Table of minimum direct gaps for crystals that contain aluminium

The minimum direct gaps shown here for 13 crystals that contain aluminium are calculated values. GPAW 26.7.0 was used, with r2SCAN+D3(BJ) as the method. The crystal structures had been relaxed with PBEsol before these calculations. No calculation is needed for the mean atomic mass, which is given by the formula.

| crystal | structure | mean atomic mass (u) | minimum direct gap (eV) |
|---|---|---|---|
| AlInP2 | R3m | 51 | 2.141 |
| RbAlH4 | I-4m2 | 19 | 4.874 |
| GaAlP2 | R3m | 40 | 2.359 |
| SrLiAlF6 | P312 | 26 | 8.412 |
| Al3As2N | I-4m2 | 41 | 0.697 |
| AlGa5P6 | P3m1 | 47 | 2.191 |
| AlGa2As3 | P3m1 | 65 | 1.233 |
| Al2AsP | R3m | 40 | 2.623 |
| AlGa4As5 | Imm2 | 68 | 1.212 |
| Al2SbP | R3m | 52 | 0.847 |
| Al2GaAs2P | P3m1 | 51 | 1.913 |
| Al3SbAs2 | I-4m2 | 59 | 1.623 |
| Al2Ga2As3P | Amm2 | 56 | 1.613 |

Mean atomic mass and minimum direct gap tend to run in opposite directions: where the mean atomic mass is higher, the minimum direct gap is mostly smaller. Al3SbAs2 and Al3As2N go against this. Although the mean atomic mass of Al3SbAs2 (59 u) is higher than that of Al3As2N (41 u), a larger minimum direct gap is obtained for Al3SbAs2: 1.623 eV against 0.697 eV. Of all crystals in the table, Al3As2N has the smallest minimum direct gap (0.697 eV) and SrLiAlF6 the largest (8.412 eV).

Calculations of this kind do not show whether all of these crystals can be made. Some of them exist only on paper.